Calculated formation energy, density and lattice parameter a of 11 crystals with the zinc-blende structure. Method PET-OMat-S, program UPET.

```
crystal,formation energy (eV/atom),density (g/cm³),a (Å)
MoP,0.22,5.304,5.417
TlBi,0.21,7.960,7.013
NiSi,0.24,4.249,5.138
TlSe,-0.19,6.147,6.740
ScN,-1.67,3.337,4.895
TiAs,-0.27,4.273,5.758
SiGe,0.03,3.809,5.600
FeGe,0.76,5.286,5.445
TiGe,0.42,4.003,5.847
BiSb,0.26,6.016,7.148
HgTe,-0.16,7.349,6.669
```

The highest formation energy belongs to FeGe at 0.76 eV/atom, the lowest formation energy to ScN at -1.67 eV/atom. In this table, lattice parameter a does not follow formation energy in any clear way. 3 crystals contain germanium. Their mean formation energy is 0.40 eV/atom, that of the others -0.17 eV/atom.